## Listing of maximum gap near the Fermi level, distance to the site's neighbours and change in volume per atom for sulfur-doped crystals

Runs with PBEsol in the unnamed plane-wave code give the maximum gap near the Fermi level, distance to the site's neighbours and change in volume per atom of 11 sulfur-doped crystals shown below.

| crystal | crystal structure | defect | max. gap near the Fermi level (eV) | mean distance to neighbours (Å) | change in volume (%) |
|---|---|---|---|---|---|
| GaAs | wurtzite | S-doped, cell of 48 atoms | 0.353 | 2.470 | 0.40 |
| AlAgO2 | Pna2_1 | S-doped, cell of 32 atoms | 0.383 | 2.253 | 3.58 |
| TaBiO4 | P-1 | S-doped, cell of 24 atoms | 2.293 | 2.434 | 3.75 |
| MgAl2O4 | spinel | S-doped, cell of 56 atoms | 4.222 | 2.269 | 2.16 |
| BiVO4 | I4_1/amd | S-doped, cell of 36 atoms | 2.258 | 2.099 | 3.23 |
| Sc6InN7 | C2/m | S-doped, cell of 28 atoms | 0.436 | 2.449 | 3.65 |
| MoBi6O12 | R-3 | S-doped, cell of 38 atoms | 1.610 | 2.579 | 4.67 |
| NbInO4 | P2/c | S-doped, cell of 24 atoms | 2.517 | 2.390 | 4.51 |
| CuScO2 | P6_3/mmc | S-doped, cell of 32 atoms | 1.772 | 2.118 | 1.18 |
| Al2CuAgTe4 | I-4 | S-doped, cell of 32 atoms | 1.015 | 2.369 | −2.33 |
| In2Ge2O7 | Fd-3m | S-doped, cell of 44 atoms | 0.577 | 2.249 | 3.38 |

- Of all entries, S-doped GaAs shows the smallest maximum gap near the Fermi level, 0.353 eV, and S-doped MgAl2O4 the largest maximum gap near the Fermi level, 4.222 eV.
- In this set, changes in volume per atom do not follow maximum gaps near the Fermi level in any clear way.
- Splitting the table gives a mean maximum gap near the Fermi level of 1.954 eV for the 8 crystals that contain oxygen and 0.601 eV for the rest.